## Calculated band gap, formation energy and volume per atom for crystals that contain lead

For 16 crystals that contain lead, the band gap, formation energy and volume per atom were calculated with HSE06 using the unnamed code, and the results are given below. Unlike the other columns, the mean atomic mass was obtained from the formula alone.

| crystal | structure | band gap (eV) | formation energy (eV/atom) | mean atomic mass (u) | volume per atom (Å³) |
|---|---|---|---|---|---|
| HgPbSe2 | P-4m2 | 0.76 | -0.316 | 141 | 34.6 |
| Sn5PbTe6 | C2/m | 0.38 | -0.304 | 131 | 32.5 |
| HgPb2Te2Se | I4/mmm | 0.00 | -0.325 | 158 | 32.2 |
| PbSe | CsCl type | 0.00 | -0.342 | 143 | 26.4 |
| CdPbSe2 | P4/mmm | 0.00 | -0.551 | 119 | 26.3 |
| AuPb | NiAs type | 0.00 | -0.076 | 202 | 25.4 |
| HgPb2SeS2 | P-3m1 | 0.75 | -0.380 | 126 | 25.4 |
| CdPb2SeS2 | P-3m1 | 1.17 | -0.579 | 112 | 25.2 |
| Cd3PbSe4 | Pm-3m | 0.00 | -0.565 | 108 | 24.6 |
| In3Ru2Pb | Fmmm | 0.00 | -0.034 | 126 | 21.4 |
| CaPb3F8 | Pm-3m | 5.80 | -2.803 | 68 | 16.6 |
| BaSrPb2O6 | Imm2 | 0.87 | -1.683 | 74 | 15.1 |
| SrPbO3 | cubic perovskite | 0.00 | -1.588 | 69 | 15.0 |
| VPbO2 | R-3m | 0.00 | -1.849 | 73 | 14.4 |
| Ti2Pb2O5 | P4/mmm | 0.00 | -2.069 | 66 | 13.9 |
| ScTaPb2O6 | I4/m | 3.40 | -2.412 | 74 | 13.3 |

The calculated formation energy was highest for In3Ru2Pb (-0.034 eV/atom) and lowest for CaPb3F8 (-2.803 eV/atom). Crystals with a higher mean atomic mass mostly had a higher formation energy as well. HgPb2Te2Se and In3Ru2Pb did not follow this tendency. HgPb2Te2Se had the higher mean atomic mass of the two (158 u against 126 u), but its formation energy of -0.325 eV/atom was lower than the -0.034 eV/atom of In3Ru2Pb. Although CaPb3F8 and SrPbO3 were nearly matched in mean atomic mass (68 u against 69 u), the formation energy came out at -2.803 eV/atom for CaPb3F8 and -1.588 eV/atom for SrPbO3.